The table below collects the outward shift of the neighbours and defect formation energy of 8 point defects in crystals that contain magnesium, all of which were calculated at the MACE-MPA-0 level with MACE.

```
crystal,crystal structure,defect,mean outward shift of neighbours (Å),defect formation energy (eV)
MgSiO3,C2/m,"O vacancy (next to 1 Mg and 2 Si), cell of 29 atoms",0.13,7.50
MgCO3,R-3c,"O vacancy, cell of 39 atoms",-0.07,5.79
MgGa2O4,Imma,"O vacancy (next to 3 Ga and 1 Mg), cell of 27 atoms",-0.02,5.43
MgZn2SeS2,P3m1,"Mg vacancy, cell of 23 atoms",-0.07,4.69
Mg2TiGeO6,R3,"O vacancy (site 1 of 2), cell of 39 atoms",0.09,4.64
MgZnGe2O6,R3,"Zn vacancy, cell of 39 atoms",0.08,4.51
MgPbC2N4,C2/m,"Mg vacancy, cell of 31 atoms",0.35,4.39
MgZn5O6,P31m,"O vacancy (site 2 of 3), cell of 35 atoms",-0.26,4.32
```

Across the table, the defect formation energy and the outward shift of the neighbours appear largely unrelated. The comparison of the Mg vacancy in MgPbC2N4 and the O vacancy in MgZn5O6 is instructive: their defect formation energies, 4.39 eV and 4.32 eV, nearly coincide, yet their outward shifts of the neighbours of 0.35 Å and -0.26 Å are clearly apart.

The defect formation energy spans the range from 4.32 eV for the O vacancy in MgZn5O6 to 7.50 eV for the O vacancy in MgSiO3. For the 3 crystals that contain zinc, the mean defect formation energy comes to 4.51 eV, and for the remaining crystals to 5.55 eV.

The defect energies are for neutral defects, with atoms exchanged with the pure elements.